Table of mean nearest-neighbour distance and formation energy for crystals of space group C2/m

Calculations with r2SCAN+D3(BJ) in the unnamed code yield the mean nearest-neighbour distance and formation energy of 10 crystals of space group C2/m, which the table collects.

```
crystal   mean nearest-neighbour distance (Å)  formation energy (eV/atom)
SbS2                                     2.32                      −0.315
YIn4N5                                   2.30                      −0.419
InS                                      2.55                      −0.761
CuCl2                                    2.28                      −0.764
TiW2SnS8                                 2.42                      −0.843
Lu3InN4                                  2.34                      −1.601
Sc2Se3                                   2.63                      −1.940
Sc2S3                                    2.50                      −2.251
Li2VO2F                                  1.97                      −2.709
Sc2O3                                    2.03                      −3.833
```

The table shows no clear relation between formation energy and mean nearest-neighbour distance. The highest formation energy in the table belongs to SbS2, the lowest formation energy to Sc2O3. The 3 crystals that contain scandium have a mean formation energy of −2.675 eV/atom, the others one of −1.059 eV/atom. Along Sc2O3 −3.833 eV/atom, Sc2S3 −2.251 eV/atom, Sc2Se3 −1.940 eV/atom, where a single element moves down its group, the formation energy grows at every step.